# Table of band gaps for crystals that contain magnesium

Using GPAW with HSE06@PBE, we calculated the band gaps of 9 crystals that contain magnesium. Here are the numbers. Before these calculations, all structures were relaxed with PBE. The mean atomic mass is not a calculated result. It follows directly from the formula.

| crystal | structure | mean atomic mass (u) | band gap (eV) |
|---|---|---|---|
| Mg3P2 | Pn-3m | 27 | 1.8 |
| Mg2AsBr | R-3m | 51 | 1.4 |
| MgZnGeO4 | Imma | 32 | 3.7 |
| LaMg2TaO6 | R-3 | 46 | 6.1 |
| MgSnC2N4 | C2/m | 28 | 1.1 |
| MgSn2O3 | P2_1/m | 52 | 1.9 |
| BaMgF4 | P4/mmm | 40 | 7.1 |
| MgZnCd2Te4 | Aem2 | 103 | 1.8 |
| MgZn5O6 | P3m1 | 37 | 2.7 |

The largest band gap in the table belongs to BaMgF4 (7.1 eV), and the smallest to MgSnC2N4 (1.1 eV). Comparing the mean atomic mass with the band gap across the table shows no clear pattern.